## On the band gaps of crystals that contain oxygen

The table lists the band gaps of 8 crystals that contain oxygen, calculated with PW91 in FLEUR MaX-R8.1. The structures entering these calculations are those obtained earlier by relaxation with LDA. The mean atomic mass requires no calculation of the crystal. It follows from the formula alone.

| crystal | structure | band gap (eV) | mean atomic mass (u) |
|---|---|---|---|
| AlGaO3 | R-3 | 4.418 | 29 |
| LuAl2GaO6 | R3 | 4.491 | 39 |
| ScTaO4 | P-4m2 | 2.627 | 48 |
| SrNbSO2 | P4/mmm | 0.000 | 49 |
| NaTaO3 | cubic perovskite | 2.444 | 50 |
| LuNbO4 | P-4m2 | 1.317 | 55 |
| HfO2 | fluorite | 3.880 | 70 |
| HfO2 | P4_2/nmc | 4.651 | 70 |

The band gap does not follow the mean atomic mass in any recognisable way within this table.